Computed electron affinity and minimum direct gap of sheets that contain tin

We calculated electron affinity and minimum direct gap for 6 sheets that contain tin. The method was PBEsol and the program was GPAW. The results are collected in the table below. The atomic positions and cell shapes had already been relaxed with PBE+D3(BJ). The present calculations start from those structures.

```
crystal          form  electron affinity (eV)  minimum direct gap (eV)
HfSnS4       2 layers                     6.3                     0.84
TiSn2S6      2 layers                     6.0                     0.87
PtSnSe4  single layer                     4.7                     1.23
PtSnS4       3 layers                     5.0                     1.30
SnO          3 layers                     3.9                     1.84
BaSnF4   single layer                     1.5                     4.41
```

The largest minimum direct gap in this set belongs to BaSnF4, and the smallest minimum direct gap belongs to HfSnS4. Their values are 4.41 eV and 0.84 eV. For most crystals here, the minimum direct gap and the electron affinity change in opposite directions. A larger minimum direct gap usually comes with a smaller electron affinity. PtSnS4 and PtSnSe4 go against this tendency. PtSnS4 has the larger minimum direct gap of the two (1.30 eV and 1.23 eV), but its electron affinity of 5.0 eV is larger than that of PtSnSe4, which is 4.7 eV.